**A computational survey of mean nearest-neighbour distance and lattice parameter b in crystals of space group Fddd**

I calculated the mean nearest-neighbour distance and lattice parameter b of 7 crystals of space group Fddd with HISS in the unnamed plane-wave code and list the results in the table below. The mean atomic mass in the table is not a result of the calculations but follows directly from each formula.

| crystal | mean nearest-neighbour distance (Å) | mean atomic mass (u) | b (Å) |
|---|---|---|---|
| In2Co | 2.6151 | 96.19 | 9.489 |
| TaSi2 | 2.5129 | 79.04 | 8.535 |
| NbSi2 | 2.5233 | 49.69 | 8.471 |
| TiSi2 | 2.5073 | 34.68 | 8.202 |
| VSi2 | 2.4233 | 35.70 | 7.948 |
| Al2Ru | 2.5487 | 51.68 | 7.930 |
| WSi2 | 2.5760 | 80.00 | 7.799 |

I observe a tendency for the mean atomic mass to increase along with the mean nearest-neighbour distance, with some exceptions. An exception: NbSi2 has a larger mean nearest-neighbour distance than TaSi2 (2.5233 Å against 2.5129 Å), yet its mean atomic mass of 49.69 u is lower than the 79.04 u of TaSi2. The mean nearest-neighbour distance neither rises nor falls steadily in the series VSi2 2.4233 Å, NbSi2 2.5233 Å, TaSi2 2.5129 Å. I find a similar mean nearest-neighbour distance for TaSi2 and TiSi2, 2.5129 Å against 2.5073 Å, while the mean atomic mass separates them clearly, 79.04 u against 34.68 u. Of all entries, In2Co has the largest mean nearest-neighbour distance (2.6151 Å) and VSi2 the smallest (2.4233 Å).